### Calculated effective hole masses of crystals that contain barium

For 16 crystals that contain barium, the effective hole masses given in the table were obtained from PBE calculations performed with SIESTA. Structural relaxation preceded these calculations and was done with PBEsol. Unlike the other columns, the mean atomic mass was obtained from the formula rather than from the calculations.

| crystal | structure | mean atomic mass (u) | hole mass (mₑ) |
|---|---|---|---|
| BaTiO3 | C222_1 | 46.6 | 1.879 |
| BaZr2PbO6 | Amm2 | 62.3 | 1.624 |
| BaHf2PbO6 | Amm2 | 79.8 | 1.614 |
| BaHfCl2O2 | P4mm | 69.8 | 1.486 |
| BaSn2PbO6 | Amm2 | 67.8 | 1.415 |
| Ba2VAlO6 | Pmm2 | 44.9 | 1.375 |
| Ba2ZrSnO6 | P4/mmm | 58.1 | 1.259 |
| BaHfAl2O6 | I-42m | 46.6 | 0.985 |
| BaZrAl2O6 | P4/mmm | 37.9 | 0.816 |
| BaHf2PbO6 | Pm | 79.8 | 0.684 |
| BaSe | rock salt | 108.2 | 0.459 |
| Ba2WPbO6 | I4/m | 76.2 | 0.417 |
| Ba2TeSe | P4/mmm | 120.3 | 0.388 |
| Ba2TeSe | P4/nmm | 120.3 | 0.381 |
| BaTe | rock salt | 132.5 | 0.364 |
| BaCdSbF | P4/nmm | 97.6 | 0.315 |

In general, a higher mean atomic mass goes along with a smaller effective hole mass in this set. For BaHf2PbO6 (Amm2) and BaZrAl2O6 the tendency does not hold. With 79.8 u, the mean atomic mass of BaHf2PbO6 (Amm2) is higher than the 37.9 u of BaZrAl2O6, yet its effective hole mass, 1.614 mₑ, is larger than 0.816 mₑ. Another case of this kind is BaZr2PbO6, whose mean atomic mass of 62.3 u exceeds the 44.9 u of Ba2VAlO6, yet whose effective hole mass of 1.624 mₑ is larger than the corresponding 1.375 mₑ. A mean effective hole mass of 1.232 mₑ is found for the 11 crystals that contain oxygen, against 0.381 mₑ for the remaining crystals. Of all entries, BaTiO3 shows the largest effective hole mass, 1.879 mₑ, and BaCdSbF the smallest, 0.315 mₑ.